## Point defects in crystals that contain sulfur: computed maximum shift of a host atom, defect formation energy and outward shift of the neighbours

The table below covers 9 point defects in crystals that contain sulfur. Its columns give the maximum shift of a host atom, defect formation energy and outward shift of the neighbours. None of these values was measured. They come from r2SCAN+D3(BJ) calculations in VASP 6.6.1.

\begin{tabular}{lrrrrr}
\hline
crystal & crystal structure & defect & max. shift of a host atom (Å) & defect formation energy (eV) & mean outward shift of neighbours (Å) \\
\hline
Mo4Se7S & P3m1 & Se vacancy (site 1 of 7), cell of 35 atoms & 0.054 & 3.1 & -0.026 \\
Mo2TeSeS2 & P3m1 & Mo vacancy (next to 3 S and 3 Se), cell of 23 atoms & 0.125 & 5.9 & 0.003 \\
HfSnS4 & P-3m1 & Sn-on-S antisite (next to 3 Sn), cell of 24 atoms & 0.137 & 2.6 & 0.047 \\
Mo4Te3SeS4 & P3m1 & S vacancy (site 1 of 4), cell of 35 atoms & 0.151 & 3.7 & 0.056 \\
ReMo3S8 & Pmm2 & S vacancy (site 4 of 4), cell of 23 atoms & 0.165 & 2.0 & 0.055 \\
ZrPtSe2S2 & P3m1 & Se-on-Pt antisite, cell of 24 atoms & 0.178 & 2.2 & 0.135 \\
BiSI & Pnma & I-on-Bi antisite, cell of 24 atoms & 0.473 & 2.9 & 0.120 \\
Ga3InS4 & P3m1 & In vacancy, cell of 31 atoms & 1.229 & 3.7 & 0.107 \\
HfTiS4 & P-3m1 & Hf vacancy, cell of 23 atoms & 1.285 & 8.1 & 0.250 \\
\hline
\end{tabular}

Crystals with a larger outward shift of the neighbours tend to have a larger maximum shift of a host atom as well. The Se-on-Pt antisite in ZrPtSe2S2 and the In vacancy in Ga3InS4 break the pattern. The Se-on-Pt antisite in ZrPtSe2S2 has the larger outward shift of the neighbours, at 0.135 Å against 0.107 Å. Its maximum shift of a host atom, 0.178 Å, is smaller than the 1.229 Å of the In vacancy in Ga3InS4. The mean outward shift of the neighbours is 0.022 Å for the 4 crystals that contain molybdenum. It is 0.132 Å for all the others. We treat the defects as neutral. Atoms added or removed are exchanged with the pure elements, and the energies are given on that basis.